Calculated minimum direct gap, ionisation energy and electron affinity of films with (0001) faces

We list 11 films with (0001) faces in the table below. Each row shows the minimum direct gap, ionisation energy and electron affinity of one crystal. These values were computed with r2SCAN in VASP. Before these calculations, the structures were relaxed with another method. That method was PBE.

```
crystal       crystal structure                               film  minimum direct gap (eV)  ionisation energy (eV)  electron affinity (eV)
K3P(0001)              P6_3/mmc                             15.2 Å                    0.605                    2.06                   1.549
GeO2(0001)               P3_221                              5.8 Å                    2.532                    8.58                   6.061
Sn3N4(0001)              P6_3/m                              3.5 Å                    1.544                    6.30                   4.889
MgO(0001)              P6_3/mmc                             10.6 Å                    4.016                    5.81                   1.872
Si2SO3(0001)                  –              7 Å, S at the surface                    3.298                    7.45                   4.153
Al2O3(0001)                R-3c                              8.8 Å                    5.518                    6.89                   1.397
In2O3(0001)                R-3c                              9.8 Å                    1.798                    6.70                   4.899
SiO2(0001)               P3_221                             18.4 Å                    4.248                    8.76                   4.560
GeSn(0001)                 R-3m                    7.2 Å, H-capped                    0.244                    4.79                   4.543
Li3Bi(0001)                   –             8 Å, Li at the surface                    1.326                    3.16                   1.850
Ge3Cl(0001)                   –  10 Å, H-capped, Cl at the surface                    0.229                    6.08                   5.853
```

No crystal in the table has an ionisation energy above that of SiO2(0001), which is 8.76 eV. None has an ionisation energy below that of K3P(0001), which is 2.06 eV. Where the ionisation energy is higher, the minimum direct gap is usually larger too.

In2O3(0001) and MgO(0001) go against this tendency. The ionisation energy of In2O3(0001) is higher, at 6.70 eV against 5.81 eV. Yet its minimum direct gap is smaller, at 1.798 eV against 4.016 eV. Likewise, Ge3Cl(0001) has a higher ionisation energy than Li3Bi(0001), with 6.08 eV against 3.16 eV. Despite this, the minimum direct gap of Ge3Cl(0001) is smaller than that of Li3Bi(0001), with 0.229 eV against 1.326 eV. The 6 crystals that contain oxygen have a mean ionisation energy of 7.37 eV. The remaining crystals have a mean of 4.48 eV.